# Crystals that contain selenium and their density of states near the Fermi level and net spin moment per atom

We calculated the density of states near the Fermi level and net spin moment per atom of 8 crystals that contain selenium at the r2SCAN level with VASP. The values are listed in the table below. The crystal structures had previously been relaxed with rVV10.

| crystal | structure | DOS within 0.2 eV of the Fermi level (states/eV per atom) | net moment per atom (μB) |
|---|---|---|---|
| NbFeTe2Se2 | P-6m2 | 0.6 | 0.577 |
| NbFeSe2S2 | P-6m2 | 0.6 | 0.326 |
| CrSe2 | P-3m1 | 0.5 | 0.774 |
| VSe2 | P-3m1 | 0.5 | 0.363 |
| VPtSe2S2 | C2/m | 0.4 | 0.204 |
| Zr2MoSe6 | C2/m | 0.4 | 0.226 |
| MoSn2Se6 | C2/m | 0.4 | 0.170 |
| ReWTe2Se2 | P3m1 | 0.3 | 0.167 |

The net spin moment per atom ranges from 0.167 μB for ReWTe2Se2 to 0.774 μB for CrSe2. There is a broad tendency for the net spin moment per atom to increase with the density of states near the Fermi level: entries with a higher density of states near the Fermi level mostly show a larger net spin moment per atom. A comparison of NbFeSe2S2 and CrSe2 runs against this tendency. NbFeSe2S2 has the higher density of states near the Fermi level of the two (0.6 states/eV per atom against 0.5 states/eV per atom), while its net spin moment per atom (0.326 μB) is smaller than that of CrSe2 (0.774 μB).